Each row of the table below is one of 16 crystals that contain arsenic. The columns give the formation energy and volume per atom, which we calculated with r2SCAN+D4 in VASP.

\begin{tabular}{lrr}
\hline
crystal & formation energy (eV/atom) & volume per atom (Å³) \\
\hline
Al4As3P (Amm2) & -0.637 & 22.0 \\
AlGa3As3P (Amm2) & -0.494 & 21.9 \\
Al4AsN3 (Cm) & -1.057 & 12.9 \\
Ga2SbAs (P3m1) & -0.276 & 25.5 \\
Al5SbAs5P (Cm) & -0.403 & 23.3 \\
Ag3AsO3 (R3c) & -0.695 & 13.9 \\
AlGa3BiAs3 (Amm2) & -0.307 & 24.7 \\
GaBAsP (P3m1) & -0.054 & 16.7 \\
B12AsP (R3m) & -0.268 & 8.9 \\
Al4As3N (Amm2) & -0.585 & 19.0 \\
Al2SbAs (P3m1) & -0.367 & 25.8 \\
AlAs (rock salt) & -0.276 & 17.9 \\
Al5GaAs5P (Cm) & -0.600 & 22.2 \\
Ag6AsPO6 (R3) & -0.846 & 13.6 \\
B6As (R-3m) & -0.213 & 9.2 \\
In2SbAs (P3m1) & -0.264 & 31.5 \\
\hline
\end{tabular}

In this set of crystals, the volume per atom told us little about the formation energy. We saw no clear pattern between them. Looking down the formation energy column, we found the largest value for GaBAsP (-0.054 eV/atom) and the smallest for Al4AsN3 (-1.057 eV/atom).

Whether all of these crystals can be made was not something these calculations revealed. Some of them are found only on paper.